Calculations with r2SCAN in VASP 6.6.1 give the maximum shift of a host atom and density of states near the Fermi level shown here. The set holds 11 point defects in crystals that contain platinum.

```json
[
  {"crystal": "CdPt3", "crystal structure": "Cu3Au type", "defect": "Pt vacancy, cell of 31 atoms", "max. shift of a host atom (Å)": 0.16, "DOS within 0.4 eV of the Fermi level (states/eV per atom)": 0.78},
  {"crystal": "CaScPt4", "crystal structure": "F-43m", "defect": "Sc-on-Ca antisite, cell of 24 atoms", "max. shift of a host atom (Å)": 0.34, "DOS within 0.4 eV of the Fermi level (states/eV per atom)": 0.61},
  {"crystal": "CuPt", "crystal structure": "R-3m", "defect": "Pt vacancy, cell of 31 atoms", "max. shift of a host atom (Å)": 0.06, "DOS within 0.4 eV of the Fermi level (states/eV per atom)": 0.50},
  {"crystal": "Zr2TiPtSi4", "crystal structure": "Pm", "defect": "Zr-on-Ti antisite, cell of 32 atoms", "max. shift of a host atom (Å)": 0.08, "DOS within 0.4 eV of the Fermi level (states/eV per atom)": 0.46},
  {"crystal": "BaPtSb", "crystal structure": "P-6m2", "defect": "Sb interstitial, cell of 25 atoms", "max. shift of a host atom (Å)": 2.65, "DOS within 0.4 eV of the Fermi level (states/eV per atom)": 0.39},
  {"crystal": "Pt8Si3Ge", "crystal structure": "C2/m", "defect": "Ge-on-Pt antisite (next to 2 Ge, 6 Pt and 2 Si), cell of 24 atoms", "max. shift of a host atom (Å)": 0.11, "DOS within 0.4 eV of the Fermi level (states/eV per atom)": 0.34},
  {"crystal": "Cu5Pt", "crystal structure": "Cmmm", "defect": "Cu vacancy (site 2 of 3), cell of 35 atoms", "max. shift of a host atom (Å)": 0.05, "DOS within 0.4 eV of the Fermi level (states/eV per atom)": 0.33},
  {"crystal": "HfPtSi2", "crystal structure": "Pmn2_1", "defect": "Pt vacancy, cell of 31 atoms", "max. shift of a host atom (Å)": 0.15, "DOS within 0.4 eV of the Fermi level (states/eV per atom)": 0.33},
  {"crystal": "LiMg2Pt", "crystal structure": "Heusler", "defect": "Li vacancy, cell of 31 atoms", "max. shift of a host atom (Å)": 0.10, "DOS within 0.4 eV of the Fermi level (states/eV per atom)": 0.33},
  {"crystal": "Hf2PtIrSi2", "crystal structure": "Pmc2_1", "defect": "Si interstitial, cell of 25 atoms", "max. shift of a host atom (Å)": 0.41, "DOS within 0.4 eV of the Fermi level (states/eV per atom)": 0.30},
  {"crystal": "Ga3Pt5", "crystal structure": "Cmmm", "defect": "Pt vacancy (next to 6 Ga and 7 Pt), cell of 31 atoms", "max. shift of a host atom (Å)": 0.18, "DOS within 0.4 eV of the Fermi level (states/eV per atom)": 0.30}
]
```

The Sb interstitial in BaPtSb has the largest maximum shift of a host atom in the table, at 2.65 Å. The Cu vacancy in Cu5Pt has the smallest maximum shift of a host atom, at 0.05 Å. In this table, maximum shift of a host atom and density of states near the Fermi level show no clear relation.